Crystals of the Cu3Au type: density and volume per atom

The workflow computed density and volume per atom for 12 crystals of the Cu3Au type. It used PBE as the method and VASP as the program. The results are collected in the following table. The mean atomic mass is fixed by the composition. The calculations play no part in it.

```
crystal  density (g/cm³)  mean atomic mass (u)  volume per atom (Å³)
LiCr3               5.92                  40.7                  11.4
Si3Sb               4.55                  51.5                  18.8
BeGe3               5.54                  56.7                  17.0
Sc3Ru               4.92                  59.0                  19.9
Mg3Re               6.05                  64.8                  17.8
CsCo3               7.89                  77.4                  16.3
Sr3Te               3.92                  97.6                  41.4
Cs3Re               5.57                 146.2                  43.6
Ba3Au               5.75                 152.2                  43.9
SrTa3              11.96                 157.6                  21.9
ZrTa3              13.34                 158.5                  19.7
CsBi3               8.74                 190.0                  36.1
```

- Of all crystals in the table, Ba3Au has the largest volume per atom, with 43.9 Å³. LiCr3 has the smallest, with 11.4 Å³.
- Sorting by volume per atom gives a rough picture of the mean atomic mass. Crystals with a larger volume per atom mostly also have a higher mean atomic mass.
- The tendency does not hold for every pair. For Sr3Te, the volume per atom is larger than for ZrTa3 (41.4 Å³ and 19.7 Å³), but the mean atomic mass is lower (97.6 u and 158.5 u).
- Sc3Ru and ZrTa3 have nearly the same volume per atom, 19.9 Å³ and 19.7 Å³. Their mean atomic mass differs clearly, with 59.0 u for Sc3Ru and 158.5 u for ZrTa3.